For 12 crystals of space group I-42m, the elastic constant C44, elastic constant C33 and elastic constant C11 were calculated with PET-OMat-S in UPET. The values are collected in the following table.

| crystal | C44 (GPa) | C33 (GPa) | C11 (GPa) |
|---|---|---|---|
| Cr3P | 107 | 368.65 | 320 |
| Mg2AlCuS4 | 33 | 90.07 | 86 |
| Li2Cu2WS4 | 25 | 74.10 | 73 |
| Ag3PTe4 | 18 | 45.71 | 51 |
| Ga2InCuTe4 | 2 | 25.01 | 42 |
| Mg2AlCuSe4 | 28 | 75.10 | 72 |
| BeAl2SiN4 | 191 | 341.07 | 317 |
| Zr2HfVO8 | 15 | 272.89 | 346 |
| Mn2AlAgO4 | 40 | 112.61 | 147 |
| Be3CoO4 | 130 | 249.22 | 263 |
| Cu2HgGeTe4 | 26 | 58.10 | 62 |
| Mg2AlCuTe4 | 22 | 57.17 | 54 |

A crystal with a higher elastic constant C11 usually also has a higher elastic constant C33, with some exceptions. The comparison of Li2Cu2WS4 with Mg2AlCuSe4 departs from the trend: the elastic constant C11 is 73 GPa for Li2Cu2WS4 and 72 GPa for Mg2AlCuSe4, but the elastic constant C33 is 74.10 GPa and 75.10 GPa, so Li2Cu2WS4 has the lower value. Splitting the table by whether the crystals contain copper gives a mean elastic constant C11 of 65 GPa for those 6 and 241 GPa for the rest.

The calculations say nothing about whether these crystals can all be made. Some of them exist only on paper.